We used VASP 6.6.1 with PBEsol to calculate the defect formation energy and gap between filled and empty levels of 6 krypton interstitials. The table shows what came out.

| crystal | crystal structure | defect | defect formation energy (eV) | gap between filled and empty levels (eV) |
|---|---|---|---|---|
| Sr6BiSbN2 | Fm-3m | Kr interstitial, cell of 31 atoms | 4.29 | 0.00 |
| LaCeCl6 | P-6 | Kr interstitial, cell of 25 atoms | 1.38 | 0.00 |
| GaAlAs2 | Cm | Kr interstitial, cell of 25 atoms | 5.09 | 0.00 |
| MgCd4Te4Se | Cm | Kr interstitial, cell of 31 atoms | 2.48 | 0.79 |
| ZrO2 | Ccce | Kr interstitial, +2% biaxial strain in the (110) plane, cell of 25 atoms | 7.96 | 3.31 |
| Si5GeN8 | Pm | Kr interstitial, cell of 29 atoms | 4.18 | 3.95 |

For these crystals, the gap between filled and empty levels does not follow the defect formation energy in any obvious way. Looking at the defect formation energy, the two ends are the Kr interstitial in ZrO2 (7.96 eV) and the Kr interstitial in LaCeCl6 (1.38 eV). All defects here are neutral. Their energies are given for atoms exchanged with the pure elements.